## Crystals that contain magnesium: density and volume per atom

Below are 14 crystals that contain magnesium. Their density and volume per atom were calculated with PBE. The program was VASP 6.6.1. The column with the mean atomic mass needs no calculation. The formula determines it.

```
crystal          structure  mean atomic mass (u)  density (g/cm³)  volume per atom (Å³)
MgZn3Te4            P4/mmm                 91.36            6.125                 24.77
Mg5Se2               P-3m1                 39.92            2.772                 23.92
MgBe2S3              P-3m1                 23.08            2.713                 14.13
MgGeSb2                R3m                 85.11            4.294                 32.91
MgS                     P1                 28.18            2.029                 23.06
Mg2B3                Pm-3m                 16.21            1.698                 15.85
Mg3Te               I4/mmm                 50.13            3.467                 24.01
Mg4CdS3              Pm-3m                 38.23            3.182                 19.95
MgH              rock salt                 12.66            1.793                 11.72
Mg2B           cubic Laves                 19.81            1.709                 19.24
DyMgSb3   cubic perovskite                110.42            4.814                 38.09
MgF                   Cmcm                 21.65            2.709                 13.27
MgCd2Se3            I4/mmm                 81.01            5.884                 22.86
Mg3PtCl              Pm-3m                 60.69            4.928                 20.45
```

The density and the mean atomic mass tend to rise together. There may be exceptions. An exception is MgCd2Se3. Its density of 5.884 g/cm³ is higher than the 4.814 g/cm³ of DyMgSb3. Its mean atomic mass of 81.01 u is lower than the 110.42 u of DyMgSb3. Why is DyMgSb3 less dense than MgCd2Se3, although its atoms are heavier? Density equals mean atomic mass divided by volume per atom. The volume per atom of DyMgSb3 is 38.09 Å³, against 22.86 Å³ for MgCd2Se3. That difference accounts for the lower density. Compare Mg3PtCl with MgGeSb2. The density is 4.928 g/cm³ for Mg3PtCl and 4.294 g/cm³ for MgGeSb2. Mg3PtCl thus has the higher density. Its mean atomic mass is nevertheless lower, with 60.69 u versus 85.11 u. This is another exception. Compare MgGeSb2 with Mg3PtCl. MgGeSb2 has the heavier atoms. But its volume per atom is 32.91 Å³, while that of Mg3PtCl is 20.45 Å³. Because density is mass over volume, the larger volume makes MgGeSb2 the less dense crystal.